For 7 crystals of space group C2/m that contain oxygen, the table gives band gap and lattice parameter c as calculated with HSE06 in the unnamed code.

```
crystal    band gap (eV)   c (Å)
Lu2ScAlO6           5.56  5.3089
La2ScGaO6           5.58  5.6252
La2ScAlO6           5.49  5.5609
ScAlIn2O6           3.24  5.1629
La2ScInO6           5.74  5.7530
Y2ScAlO6            5.89  5.3743
ScAlGa2O6           3.61  4.8567
```

Crystals with a larger lattice parameter c mostly have a larger band gap as well. Compare La2ScGaO6 with Y2ScAlO6: lattice parameter c 5.6252 Å against 5.3743 Å, band gap 5.58 eV against 5.89 eV. The lattice parameter c of La2ScGaO6 is larger, and still its band gap is smaller. The series La2ScAlO6 5.5609 Å, La2ScGaO6 5.6252 Å, La2ScInO6 5.7530 Å replaces one element by the next in its group, and each step raises the lattice parameter c. The 3 crystals that contain lanthanum have a mean lattice parameter c of 5.6464 Å, the others one of 5.1757 Å. The lattice parameter c is largest for La2ScInO6 and smallest for ScAlGa2O6, at 5.7530 Å and 4.8567 Å.